### Calculated substitution energy and distance to the site's neighbours for fluorine-doped crystals

The table below covers 16 fluorine-doped crystals. The substitution energy and distance to the site's neighbours in it were calculated with SevenNet-l3i5+D3(BJ), using SevenNet.

| crystal | crystal structure | defect | substitution energy (eV) | mean distance to neighbours (Å) |
|---|---|---|---|---|
| BN | wurtzite | F-doped, cell of 72 atoms | 0.86 | 1.8347 |
| AlPS4 | P222 | F-doped, cell of 24 atoms | -2.21 | 2.3419 |
| Sr2ZrHfO6 | I4/m | F-doped, cell of 30 atoms | 0.80 | 2.2419 |
| ScAlCu2O4 | P-3m1 | F-doped, cell of 32 atoms | 0.25 | 1.9115 |
| ZrTiPb2O6 | Pmm2 | F-doped, cell of 40 atoms | -0.75 | 2.2412 |
| Li6BrCl5 | P2/m | F-doped, cell of 24 atoms | -1.46 | 2.3565 |
| PbO2 | P4_2/mnm | F-doped, cell of 24 atoms | -2.06 | 2.3389 |
| Ba2HfPbO6 | P4/mmm | F-doped, cell of 40 atoms | -1.59 | 2.2973 |
| Ba2SrHf3O9 | Cmmm | F-doped, cell of 30 atoms | 0.33 | 2.2504 |
| BaSr2Hf3O9 | P4/mmm | F-doped, cell of 30 atoms | 0.60 | 2.2685 |
| La2O3 | C2/m | F-doped, −1% biaxial strain in the (11-20) plane, cell of 30 atoms | -0.31 | 2.7941 |
| BaTiO3 | R3m | F-doped, cell of 35 atoms | -0.97 | 2.2328 |
| Y2SiGeO7 | Cm | F-doped, cell of 33 atoms | 0.97 | 1.7484 |
| SiSn3O8 | Cmmm | F-doped, cell of 24 atoms | 0.04 | 2.1751 |
| CdO | P4_2/mnm | F-doped, cell of 32 atoms | -1.28 | 2.4065 |
| SnSiO4 | Cmmm | F-doped, cell of 24 atoms | -0.19 | 2.2061 |

A crystal with a higher substitution energy here usually has a smaller distance to the site's neighbours, though it isn't a strict rule. Against the trend, F-doped La2O3 has a higher substitution energy than F-doped Ba2HfPbO6, -0.31 eV against -1.59 eV, and a distance to the site's neighbours that is larger, 2.7941 Å against 2.2973 Å.